The mean nearest-neighbour distance and formation energy of the 10 crystals of three elements in the following table are calculated values, obtained with r2SCAN as implemented in the unnamed code. The column of mean atomic masses is taken from the formulas and does not come from the calculations.

| crystal | structure | mean atomic mass (u) | mean nearest-neighbour distance (Å) | formation energy (eV/atom) |
|---|---|---|---|---|
| Li9BiSb2 | Immm | 42.91 | 2.84 | -0.695 |
| ZnGaAu | P-62m | 110.69 | 2.63 | -0.131 |
| Mg2Sc6C | Fm-3m | 36.71 | 2.48 | -0.268 |
| SiGe2Sn | Imm2 | 73.01 | 2.47 | 0.083 |
| Al2CdSe4 | I-4 | 68.89 | 2.44 | -0.977 |
| NbAlC2 | P-6m2 | 35.98 | 2.18 | 0.034 |
| SrCoF6 | R-3m | 32.57 | 1.95 | -2.768 |
| Ga3AlN4 | Cm | 36.52 | 1.92 | -0.895 |
| Si5Sn2C5 | Cm | 36.49 | 1.89 | 0.656 |
| AlBN2 | R3m | 16.45 | 1.64 | -1.084 |

The mean nearest-neighbour distance ranges from 1.64 Å for AlBN2 up to 2.84 Å for Li9BiSb2. There is a general tendency for the mean nearest-neighbour distance to be larger in crystals whose mean atomic mass is higher. SiGe2Sn and Li9BiSb2 go against this: SiGe2Sn has the higher mean atomic mass of the two (73.01 u against 42.91 u), yet its mean nearest-neighbour distance is smaller (2.47 Å against 2.84 Å). Although the mean atomic mass of Mg2Sc6C (36.71 u) is almost equal to that of Si5Sn2C5 (36.49 u), their mean nearest-neighbour distances differ markedly, at 2.48 Å and 1.89 Å.